Using MACE and MACE-MPA-0, the shear modulus, Poisson's ratio and lattice parameter a were calculated for 13 crystals of the Cu3Au type that contain platinum. The results are tabulated below.

| crystal | shear modulus (GPa) | Poisson's ratio | a (Å) |
|---|---|---|---|
| ZnPt3 | 65 | 0.35 | 3.93 |
| CdPt3 | 58 | 0.35 | 4.04 |
| Au3Pt | 32 | 0.41 | 4.11 |
| AgPt3 | 59 | 0.36 | 3.99 |
| PtMo3 | 80 | 0.37 | 3.97 |
| AlPt3 | 86 | 0.34 | 3.92 |
| Al3Pt | 26 | 0.41 | 3.89 |
| VPt3 | 116 | 0.30 | 3.92 |
| Pt3Sn | 50 | 0.39 | 4.06 |
| NbPt3 | 76 | 0.35 | 4.00 |
| ScPt3 | 83 | 0.31 | 4.02 |
| TaPt3 | 68 | 0.37 | 3.99 |
| LiPt3 | 78 | 0.30 | 3.86 |

In general, the shear modulus falls as the Poisson's ratio rises, though not in every case. PtMo3 and ZnPt3 run counter to this tendency. PtMo3 has the higher Poisson's ratio of the two, 0.37 against 0.35, but a higher shear modulus, 80 GPa against 65 GPa. In the sequence VPt3 0.30, NbPt3 0.35, TaPt3 0.37, where a single element descends its group, each step increases the Poisson's ratio.